For 12 crystals that contain zirconium, I calculated the minimum direct gaps with LDA in Elk, and the results are in the table below. These calculations start from structures that had already been relaxed with PBEsol. As for the mean atomic mass, that is taken from the formula rather than calculated.

```
crystal         structure  minimum direct gap (eV)  mean atomic mass (u)
ZrC           zinc blende                    0.490                 51.62
ZrSO               P4/nmm                    0.595                 46.43
Zr2SN2              P-3m1                    1.550                 48.50
Zr2SN2           P6_3/mmc                    1.566                 48.50
ZrTiO4               R-3m                    1.790                 33.85
ZrPtSi       half-Heusler                    1.847                104.80
Ce2ZrO6             P-3m1                    1.856                 51.94
PbZrO3               P4mm                    2.578                 69.28
PbZrO3               Amm2                    2.825                 69.28
CaZrO3   cubic perovskite                    3.533                 35.86
SrZrO3   cubic perovskite                    3.537                 45.37
ZrO2             P4_2/nmc                    4.062                 41.07
```

I can't see any clear relation between the mean atomic mass and the minimum direct gap in this table.